## A table of net spin moment per atom and degree of spin polarisation near the Fermi level for crystals of space group Cmmm that contain oxygen

Here we look at 6 crystals of space group Cmmm that contain oxygen. Their net spin moment per atom and degree of spin polarisation near the Fermi level, given in the table, come from calculations with PBE carried out in FLEUR MaX-R8.1.

| crystal | net moment per atom (μB) | degree of spin polarisation (%) |
|---|---|---|
| MoGeO4 | 0.191 | 73.0 |
| MnPtO4 | 0.510 | 32.8 |
| NbVO4 | 0.316 | 84.2 |
| HfVO4 | 0.167 | 100.0 |
| MnWO4 | 0.731 | 50.2 |
| VCrO4 | 0.500 | 98.3 |

The degree of spin polarisation near the Fermi level ranges from 32.8 % for MnPtO4 up to 100.0 % for HfVO4. As a rule, though not without exceptions, a higher degree of spin polarisation near the Fermi level goes together with a smaller net spin moment per atom in this table.

One exception is VCrO4 compared with MoGeO4. Its degree of spin polarisation near the Fermi level of 98.3 % exceeds the 73.0 % of MoGeO4, while its net spin moment per atom of 0.500 μB is larger than the 0.191 μB of MoGeO4. Among the crystals, 3 contain vanadium. Their mean degree of spin polarisation near the Fermi level is 94.2 %, against 52.0 % for the others.